# Vanadium-doped crystals that contain carbon: substitution energy and change in volume per atom

Listed below are the substitution energy and change in volume per atom of 8 vanadium-doped crystals that contain carbon. All values were calculated with r2SCAN using the unnamed plane-wave code.

| crystal | crystal structure | defect | substitution energy (eV) | change in volume (%) |
|---|---|---|---|---|
| SiC | zinc blende | V-doped, cell of 54 atoms | 2.18 | 0.7 |
| ZrHf3C4 | Pmmm | V-doped, cell of 32 atoms | 1.89 | -2.0 |
| HfTi3C2N2 | Pm | V-doped, cell of 32 atoms | 1.36 | -0.7 |
| HfTa2C3 | Immm | V-doped, cell of 30 atoms | 0.81 | -0.9 |
| Ti3Ta3Si2C4 | P3m1 | V-doped, cell of 48 atoms | 0.61 | -0.7 |
| TiTaC | Imma | V-doped, cell of 24 atoms | 0.45 | -1.3 |
| TaNbC2 | P-6m2 | V-doped, cell of 32 atoms | 0.34 | -1.2 |
| TiAl2W3C2 | P3m1 | V-doped, cell of 32 atoms | -1.52 | -0.6 |

The highest substitution energy in the table is found for V-doped SiC (2.18 eV), the lowest for V-doped TiAl2W3C2 (-1.52 eV). No systematic connection between the substitution energy and the change in volume per atom can be made out from the values listed. All defects are taken as neutral. Their energies are given for atoms exchanged with the pure elements.